Computed minimum direct gaps for a set of crystals that contain oxygen

For 8 crystals that contain oxygen, the minimum direct gaps were calculated with PW91+U. The program used was VASP. The table below shows the results. The structures used here are not relaxed with the same method. They were relaxed earlier with PBEsol. The column with the mean atomic mass was not calculated. It is obtained from the formula of each crystal.

| crystal | minimum direct gap (eV) | mean atomic mass (u) |
|---|---|---|
| Sr2PtTeO6 (I4/m) | 0.24 | 59.39 |
| ZnSiO3 (Cm) | 1.40 | 28.29 |
| KScSn2O6 (Amm2) | 2.14 | 41.75 |
| Sr2ZrTiO6 (P4mm) | 3.05 | 41.03 |
| KScTi2O6 (Amm2) | 3.37 | 27.58 |
| LaScO3 (P3m1) | 3.81 | 46.37 |
| Li4ZrTiSi2O10 (P4mm) | 4.00 | 21.28 |
| LaYO3 (P3m1) | 4.43 | 55.16 |

Among these crystals, the minimum direct gap ranges from 0.24 eV for Sr2PtTeO6 to 4.43 eV for LaYO3. For these crystals, the minimum direct gap and the mean atomic mass are not related in any obvious way.